Here we compare 8 crystals that contain chlorine. For each one the table gives the elastic constant C12, minimum direct gap and density. The values come from PBE+D3(BJ) calculations in SIESTA 5.4.2.

```
crystal	structure	C12 (GPa)	minimum direct gap (eV)	density (g/cm³)
KCl	rock salt	6.13	5.3	2.0
Cs3BrCl2	P-6m2	12.13	4.6	3.5
Rb3BrCl2	P-6m2	13.83	4.4	3.0
RbLaCl4	R-3m	24.38	4.1	3.3
LiAgCl2	R-3m	26.93	3.2	4.1
KPb2PCl2	P-6m2	27.40	0.7	5.3
Mg2PCl	R3m	44.34	0.3	1.9
Mg2BiCl	R3m	37.12	0.2	4.6
```

As a rule, a higher elastic constant C12 comes with a smaller minimum direct gap. The rule is a tendency, not a law. An exception is Mg2PCl against Mg2BiCl: Mg2PCl has the higher elastic constant C12 of the two (44.34 GPa against 37.12 GPa), yet its minimum direct gap of 0.3 eV is larger than that of Mg2BiCl (0.2 eV).